For 6 films with (010) faces, the ionisation energy, electron affinity and band gap were obtained from PBE+D3(BJ) calculations in VASP 6.6.1 and are collected in the following table. All calculations were performed on geometries previously relaxed with r2SCAN.

| crystal | crystal structure | film | ionisation energy (eV) | electron affinity (eV) | band gap (eV) |
|---|---|---|---|---|---|
| NaHO(010) | P2_1/m | 10.1 Å | 4.167 | 1.508 | 2.659 |
| Zn2SiO4(010) | Pbam | 14.0 Å | 5.538 | 3.493 | 2.045 |
| Zn2BeTeS2(010) | Imm2 | 3.9 Å | 4.679 | 2.752 | 1.927 |
| SiGeSnN4(010) | P2_1/m | 6.3 Å | 5.875 | 5.148 | 0.727 |
| AlGa2Sb2As(010) | Imm2 | 8.6 Å | 4.643 | 3.931 | 0.712 |
| AlGaIn4As6(010) | Cm | 18.9 Å | 4.798 | 4.283 | 0.515 |

The smallest band gap is obtained for AlGaIn4As6(010), with 0.515 eV, and the largest for NaHO(010), with 2.659 eV. In most cases, the band gap is smaller where the electron affinity is larger. An exception is found for Zn2SiO4(010) and Zn2BeTeS2(010). The electron affinity of Zn2SiO4(010) is larger (3.493 eV against 2.752 eV), yet its band gap is larger (2.045 eV against 1.927 eV).